### Table of band gaps for crystals of space group P-3m1

The band gaps shown here for 8 crystals of space group P-3m1 come from PW91 calculations run in GPAW. All calculations start from structures relaxed with PBE. The mean atomic mass is not a calculated result but follows from the formula.

| crystal | mean atomic mass (u) | band gap (eV) |
|---|---|---|
| Au2Ge2Se5 | 103.78 | 0.0 |
| Au2SnPbO4 | 97.98 | 0.0 |
| Cs2PtC2 | 96.98 | 1.2 |
| TaNbCo4 | 84.93 | 0.0 |
| Rb2PtC2 | 78.01 | 1.1 |
| K2PtC2 | 59.46 | 0.9 |
| Na2PtC2 | 53.02 | 0.3 |
| Co2PdSi6 | 43.64 | 0.0 |

No clear relation between mean atomic mass and band gap can be seen in this table. For Au2SnPbO4, mean atomic mass is 97.98 u and band gap is 0.0 eV. For Cs2PtC2, mean atomic mass is nearly the same at 96.98 u, while band gap is clearly different at 1.2 eV.